This table gives the densities of states near the Fermi level of 11 crystals that contain selenium. The values come from vdW-DF-C09 calculations run in SIESTA. Atomic positions and cells were relaxed beforehand with PBE+D3(BJ). The mean atomic mass was taken from the formula, not from the calculations.

| crystal | structure | DOS within 0.2 eV of the Fermi level (states/eV per atom) | mean atomic mass (u) |
|---|---|---|---|
| GaAsTeSe2 | R3m | 0.15 | 86.04 |
| Ta2Se3S | P3m1 | 0.79 | 105.15 |
| CuBiSe2 | P3m1 | 0.40 | 107.62 |
| TaSbSe2S2 | P-6m2 | 0.61 | 87.46 |
| ZrVSe2S2 | Pm | 0.51 | 60.70 |
| ZrTeSe | P3m1 | 0.25 | 99.27 |
| TaReSeS3 | P3m1 | 0.73 | 90.39 |
| ReWSeS3 | P3m1 | 0.53 | 90.87 |
| AlGaTeSe2 | R3m | 0.24 | 76.45 |
| TaMoSe2S2 | P3m1 | 0.44 | 83.16 |
| TaNbSeS3 | P3m1 | 0.84 | 74.83 |

These data show no clear dependence of the mean atomic mass on the density of states near the Fermi level. The highest density of states near the Fermi level in the table belongs to TaNbSeS3, at 0.84 states/eV per atom. The lowest belongs to GaAsTeSe2, at 0.15 states/eV per atom. The 3 crystals that contain tellurium have a mean density of states near the Fermi level of 0.21 states/eV per atom. The other crystals have a mean of 0.61 states/eV per atom.